Crystals that contain tellurium and their density and mean nearest-neighbour distance

Here are 6 crystals that contain tellurium. The columns show density and mean nearest-neighbour distance. These are calculated values. The method is MACE-MPA-0, and the program is MACE 0.3.16. The atomic mass column needs no calculation. The formula fixes it.

\begin{tabular}{lrrr}
\hline
crystal & mean atomic mass (u) & density (g/cm³) & mean nearest-neighbour distance (Å) \\
\hline
HgCdTe2 (Cm) & 142 & 6.39 & 2.88 \\
Mg5PbTe5Se (P3m1) & 87 & 4.09 & 2.79 \\
GaAgTe2 (P3m1) & 108 & 6.40 & 2.78 \\
HfTiTe4 (Cmmm) & 123 & 6.68 & 2.77 \\
TiAlAgTe4 (I-4) & 99 & 4.84 & 2.67 \\
MgZnTeSe (R3m) & 74 & 4.24 & 2.62 \\
\hline
\end{tabular}

Compare the density with the mean atomic mass. Crystals with a higher density mostly have a higher mean atomic mass too. This is a tendency, not a rule. GaAgTe2 and HgCdTe2 break this trend. GaAgTe2 has the higher density of the two, 6.40 g/cm³ against 6.39 g/cm³. Yet its mean atomic mass is lower: 108 u against 142 u.

Take the mean atomic mass in u. Divide it by the volume per atom in Å³. Multiply the result by 1.6605. This gives the density in g/cm³. HfTiTe4 has the highest density in the table, at 6.68 g/cm³. Mg5PbTe5Se has the lowest, at 4.09 g/cm³. Compare HgCdTe2 with GaAgTe2. The density is almost equal, 6.39 g/cm³ against 6.40 g/cm³. The mean atomic mass is not: 142 u against 108 u.